**Computed mean nearest-neighbour distance and density across crystals that contain bismuth**

The table lists the mean nearest-neighbour distance and density of 20 crystals that contain bismuth, calculated with PBE in VASP. The mean atomic mass is not a calculated result but follows from the formula.

```json
[
  {"crystal": "Li2BiPF12", "structure": "P-1", "mean nearest-neighbour distance (Å)": 1.85, "density (g/cm³)": 3.73, "mean atomic mass (u)": 30.1},
  {"crystal": "FeRuBi2O6", "structure": "Cm", "mean nearest-neighbour distance (Å)": 2.03, "density (g/cm³)": 8.22, "mean atomic mass (u)": 67.1},
  {"crystal": "FeRuBi2O6", "structure": "R3", "mean nearest-neighbour distance (Å)": 2.09, "density (g/cm³)": 8.68, "mean atomic mass (u)": 67.1},
  {"crystal": "TaBiO4", "structure": "P-4m2", "mean nearest-neighbour distance (Å)": 2.14, "density (g/cm³)": 9.84, "mean atomic mass (u)": 75.7},
  {"crystal": "Pb2Bi2O5", "structure": "P2_1/c", "mean nearest-neighbour distance (Å)": 2.20, "density (g/cm³)": 8.91, "mean atomic mass (u)": 101.4},
  {"crystal": "Cs2VBiO4", "structure": "C2", "mean nearest-neighbour distance (Å)": 2.20, "density (g/cm³)": 4.79, "mean atomic mass (u)": 73.7},
  {"crystal": "BaNaNbBiO6", "structure": "F-43m", "mean nearest-neighbour distance (Å)": 2.23, "density (g/cm³)": 6.09, "mean atomic mass (u)": 55.8},
  {"crystal": "Co4GeBi", "structure": "P-6m2", "mean nearest-neighbour distance (Å)": 2.43, "density (g/cm³)": 10.65, "mean atomic mass (u)": 86.2},
  {"crystal": "Al8Bi4As3P", "structure": "R3m", "mean nearest-neighbour distance (Å)": 2.54, "density (g/cm³)": 4.90, "mean atomic mass (u)": 81.7},
  {"crystal": "InNi6Bi", "structure": "Pmm2", "mean nearest-neighbour distance (Å)": 2.56, "density (g/cm³)": 10.33, "mean atomic mass (u)": 84.5},
  {"crystal": "CoBiTe", "structure": "P2/m", "mean nearest-neighbour distance (Å)": 2.58, "density (g/cm³)": 9.63, "mean atomic mass (u)": 131.8},
  {"crystal": "Ge2BiSb3Se8", "structure": "C222", "mean nearest-neighbour distance (Å)": 2.84, "density (g/cm³)": 5.90, "mean atomic mass (u)": 96.5},
  {"crystal": "AlInBi2", "structure": "P-4m2", "mean nearest-neighbour distance (Å)": 2.84, "density (g/cm³)": 6.35, "mean atomic mass (u)": 139.9},
  {"crystal": "PdBi2", "structure": "C2/m", "mean nearest-neighbour distance (Å)": 2.88, "density (g/cm³)": 11.08, "mean atomic mass (u)": 174.8},
  {"crystal": "In4Bi3Sb", "structure": "P4mm", "mean nearest-neighbour distance (Å)": 3.12, "density (g/cm³)": 8.17, "mean atomic mass (u)": 151.0},
  {"crystal": "Ca4Li2PbBi", "structure": "R-3m", "mean nearest-neighbour distance (Å)": 3.31, "density (g/cm³)": 4.22, "mean atomic mass (u)": 73.8},
  {"crystal": "CaBi3", "structure": "Cu3Au type", "mean nearest-neighbour distance (Å)": 3.54, "density (g/cm³)": 8.85, "mean atomic mass (u)": 166.8},
  {"crystal": "RbTl2Bi", "structure": "Heusler", "mean nearest-neighbour distance (Å)": 3.60, "density (g/cm³)": 8.14, "mean atomic mass (u)": 175.8},
  {"crystal": "Ba4BiSb", "structure": "Cmcm", "mean nearest-neighbour distance (Å)": 3.61, "density (g/cm³)": 5.36, "mean atomic mass (u)": 146.7},
  {"crystal": "Ba2Bi", "structure": "I4/mmm", "mean nearest-neighbour distance (Å)": 3.64, "density (g/cm³)": 5.76, "mean atomic mass (u)": 161.2}
]
```

Crystals with a larger mean nearest-neighbour distance mostly have a higher mean atomic mass as well. The tendency fails for Ca4Li2PbBi and Pb2Bi2O5. Although Ca4Li2PbBi has the larger mean nearest-neighbour distance, 3.31 Å against 2.20 Å, its mean atomic mass of 73.8 u is lower than the 101.4 u of Pb2Bi2O5. For Ge2BiSb3Se8, the mean nearest-neighbour distance is 2.84 Å and the mean atomic mass 96.5 u. For PdBi2, these are 2.88 Å and 174.8 u, close in the first but not in the second.